# Effective electron mass and band gap of sheets that contain indium

For 6 sheets that contain indium the table gives effective electron mass and band gap. The numbers were calculated with LDA, run in GPAW 26.7.0. Before these calculations, the structures had been relaxed with r2SCAN.

| crystal | electron mass (mₑ) | band gap (eV) |
|---|---|---|
| AlGaIn2SeS3 | 0.23 | 1.823 |
| Ga2In2SeS3 | 0.19 | 1.688 |
| Al3GaIn4Se2S6 | 0.25 | 1.896 |
| AlGa3In4Se2S6 | 0.21 | 1.764 |
| Al2In2SeS3 | 0.41 | 2.114 |
| In3Se2S | 0.18 | 1.414 |

Al2In2SeS3 has the largest band gap in the table, 2.114 eV, while In3Se2S has the smallest, 1.414 eV. If you line the crystals up by band gap, their effective electron mass follows the same sequence exactly.